The table holds calculated volume per atom and net spin moment per atom for 15 crystals of space group P1. The method was PBE+U, and the program was VASP. The mean atomic mass needs no calculation of the crystal. The formula is enough.

| crystal | mean atomic mass (u) | volume per atom (Å³) | net moment per atom (μB) |
|---|---|---|---|
| Li4Fe3O6 | 22.4 | 10.6 | 0.000 |
| RbBe3FeF9 | 24.2 | 14.3 | 0.286 |
| V2Fe2O3F9 | 27.0 | 14.0 | 0.063 |
| Na5Mn6O12 | 27.7 | 11.6 | 0.652 |
| MgV2FeO6 | 27.8 | 10.5 | 0.200 |
| NaV4Cr3O12 | 28.7 | 10.5 | 0.750 |
| Mn3Fe2O6 | 33.9 | 11.7 | 0.000 |
| SrMn2Ge2O8 | 36.2 | 14.6 | 0.615 |
| BaV2Cr2O8 | 36.2 | 13.7 | 0.615 |
| RbZn3CoF9 | 36.5 | 18.7 | 0.214 |
| Li2MnAg3F8 | 38.9 | 13.9 | 0.286 |
| BaSr2Cr3O9 | 40.8 | 13.0 | 0.400 |
| CsRb2V3O6 | 46.1 | 19.2 | 0.000 |
| La3HfCo5O14 | 48.4 | 13.5 | 0.174 |
| TlCo2F6 | 48.5 | 14.5 | 0.000 |

On average, the net spin moment per atom is 0.588 μB for the crystals that contain chromium, of which there are 3. It is 0.207 μB for the rest. Is the volume per atom related to the net spin moment per atom here? The table shows no clear link.